# Calculated density and volume per atom for crystals of space group Cmcm

For 11 crystals of space group Cmcm, the density and volume per atom given here were computed at the PBE level using the unnamed code. The mean atomic mass given in the table is derived from the composition alone. PBE usually gives volumes slightly larger than measured ones, and so densities that are slightly too low.

```
crystal  density (g/cm³)  mean atomic mass (u)  volume per atom (Å³)
B3N                 2.07                  11.6                  9.31
NaI                 3.11                  74.9                 39.98
SiC                 3.28                  20.0                 10.14
SrO                 4.40                  51.8                 19.56
SbS                 5.38                  76.9                 23.75
Sn3Se2S             5.60                  91.0                 26.97
CdP                 5.63                  71.7                 21.13
GeN                 6.15                  43.3                 11.70
RbIr                6.62                 138.8                 34.84
AlNi2               6.83                  48.1                 11.69
WF                 12.73                 101.4                 13.23
```

- A higher mean atomic mass usually goes with a larger volume per atom in this table.
- The trend does not hold for WF and NaI. Although the mean atomic mass of WF is higher (101.4 u compared with 74.9 u), its volume per atom of 13.23 Å³ is smaller than the 39.98 Å³ of NaI.
- Among the crystals listed, NaI has the largest volume per atom, at 39.98 Å³, while B3N has the smallest, at 9.31 Å³.